We calculate the maximum gap near the Fermi level and defect formation energy of 9 point defects in crystals that contain phosphorus with PBE, using VASP, and collect the values in the table below.

```
crystal      crystal structure                                                                               defect  max. gap near the Fermi level (eV)  defect formation energy (eV)
Al5As3P2                   R3m                                                     O interstitial, cell of 41 atoms                                1.28                        −1.973
MgSnP2                   I-42d                                                          P vacancy, cell of 31 atoms                                0.66                         1.766
MgSiP2                   I-42d                                                          P vacancy, cell of 31 atoms                                0.43                         2.962
Li5VP2O9                I4/mcm                                                   Li-on-P antisite, cell of 34 atoms                                0.80                         4.835
Ca3PI3                   Pm-3m                                                          P vacancy, cell of 27 atoms                                1.73                         3.131
Al2Ga2As3P                P3m1                                                     P interstitial, cell of 33 atoms                                0.26                         2.549
Cu6As2P3Br3                 R3                                    Br-on-As antisite (site 2 of 2), cell of 28 atoms                                0.61                         0.592
GaIn3P4                  P-4m2  P vacancy (next to 4 In), +1.6% biaxial strain in the (001) plane, cell of 31 atoms                                0.59                         2.430
Ga2AsP                   P-4m2              H interstitial, +1% biaxial strain in the (001) plane, cell of 33 atoms                                0.74                         1.656
```

The largest maximum gap near the Fermi level belongs to the P vacancy in Ca3PI3 (1.73 eV), the smallest to the P interstitial in Al2Ga2As3P (0.26 eV). Sorting by maximum gap near the Fermi level leaves the defect formation energy without a recognizable pattern. The 3 crystals that contain gallium have a mean maximum gap near the Fermi level of 0.53 eV, the others a mean of 0.92 eV. Defect energies here are for neutral defects, with the pure elements as the reference for added or removed atoms.